## Crystals that contain copper: net spin moment per atom and formation energy

Using PBEsol as implemented in GPAW 26.7.0, the net spin moment per atom and formation energy were computed for 11 crystals that contain copper. The table summarizes these values. While the other quantities were calculated, the mean atomic mass is obtained simply from the formula. These calculations say nothing about whether every crystal listed can actually be made, and some exist only on paper.

| crystal | structure | mean atomic mass (u) | net moment per atom (μB) | formation energy (eV/atom) |
|---|---|---|---|---|
| MgCuO2 | Pmc2_1 | 29.96 | 0.250 | -1.45 |
| FeCuO2 | C2/m | 37.85 | 0.000 | -0.89 |
| CdCuGeO4 | Pmc2_1 | 44.65 | 0.143 | -1.16 |
| RbNaCuBr4 | I-4m2 | 70.23 | 0.049 | -1.05 |
| MnInNiCu | P4/nmm | 73.00 | 0.959 | 0.01 |
| Mn2CuSbSe4 | Cm | 76.38 | 0.000 | -0.17 |
| Al2CuPtRu2 | P-4m2 | 85.79 | 0.196 | 0.29 |
| InCoCuAg | P3m1 | 86.29 | 0.369 | 0.18 |
| Mn2CuAgSb2 | P-4m2 | 87.47 | 0.000 | 0.21 |
| V2MnCuTe7 | C2 | 101.23 | 0.400 | 0.02 |
| Ni2CuIr3 | P3m1 | 126.27 | 0.253 | 0.12 |

The formation energy ranges from -1.45 eV/atom for MgCuO2 to 0.29 eV/atom for Al2CuPtRu2. As a rule, though not without exceptions, the crystals whose formation energy is higher are also those whose mean atomic mass is higher. The comparison of Al2CuPtRu2 with V2MnCuTe7 runs against this pattern. Although Al2CuPtRu2 has a higher formation energy (0.29 eV/atom versus 0.02 eV/atom), its mean atomic mass of 85.79 u is lower than that of V2MnCuTe7 (101.23 u). Of the crystals listed, 3 contain oxygen. Their mean formation energy is -1.17 eV/atom, while the mean for all others is -0.05 eV/atom.